Calculated band gap, ionisation energy and electron affinity of films with (010) faces

The data set covers 14 films with (010) faces. For each of them it gives the band gap, ionisation energy and electron affinity, calculated with LDA using CP2K. Before these calculations, the crystal structures had been relaxed with PBEsol.

```
crystal           crystal structure              film  band gap (eV)  ionisation energy (eV)  electron affinity (eV)
ScAlCu2O4(010)                 C2/m             6.1 Å            2.0                   4.895                    2.93
CsI3(010)                      Pnma            13.6 Å            1.7                   5.887                    4.15
Mg4ZnO5(010)                   Immm             6.3 Å            2.6                   5.197                    2.59
Pb5Te2Se2S(010)                 R3m             6.6 Å            0.5                   4.797                    4.33
Al3InN4(010)                     Cm             4.8 Å            1.1                   5.514                    4.40
Ga2In2BiP3(010)                  Cm             4.1 Å            1.4                   5.262                    3.84
Ga3In2As3P2(010)               Imm2             4.1 Å            1.1                   5.070                    3.99
B4PN3(010)                       Cm             5.4 Å            2.5                   5.933                    3.41
Tl2BiSbSe4(010)                C2/m             4.2 Å            1.4                   5.000                    3.57
Ge3SnTe2Se2(010)                 Cm            10.3 Å            0.5                   4.822                    4.29
Si2Ge3Sn(010)                  Imm2  18.2 Å, H-capped            0.5                   3.986                    3.48
Sc3AlN4(010)                   C2/m             4.6 Å            0.3                   3.892                    3.60
Al2B3P5(010)                     Cm             6.8 Å            0.7                   5.651                    4.92
GaAl3N4(010)                     Cm             6.3 Å            2.6                   6.120                    3.55
```

Similar ionisation energy (5.197 eV for Mg4ZnO5(010), 5.262 eV for Ga2In2BiP3(010)) goes here with a clearly different band gap (2.6 eV and 1.4 eV). Across the table, a larger band gap is mostly found in crystals whose ionisation energy is higher. Not every pair follows this. Al2B3P5(010) has a higher ionisation energy than ScAlCu2O4(010), 5.651 eV against 4.895 eV, yet its band gap is smaller: 0.7 eV against 2.0 eV.